### Crystals that contain nitrogen, with calculated volume per atom and density of states near the Fermi level

Listed here are 10 crystals that contain nitrogen together with their volume per atom and density of states near the Fermi level. The values were computed with PBEsol in the unnamed plane-wave code.

```
crystal    structure  volume per atom (Å³)  DOS within 0.2 eV of the Fermi level (states/eV per atom)
InBi3N4       I4/mmm                 15.58                                                      0.100
NbVN2         Cmc2_1                  9.58                                                      0.148
Zn2InN          R-3m                 14.73                                                      0.267
Ti2W3N5        P-6m2                  9.80                                                      0.304
HfTaN2         P-3m1                 11.18                                                      0.405
InCd2N          R-3m                 18.24                                                      0.405
TaNb4C2N3      P-6m2                 10.90                                                      0.430
BaN2            C2/c                 17.76                                                      0.473
ZrTiW2N4       I-4m2                 10.23                                                      0.526
ZrTi2WN2        Amm2                 12.81                                                      0.547
```

The volume per atom ranges from 9.58 Å³ for NbVN2 to 18.24 Å³ for InCd2N. In this table the density of states near the Fermi level and the volume per atom show no clear relation.

Not all of these crystals are known to be obtainable. Such calculations cannot decide this, and some exist only in calculation.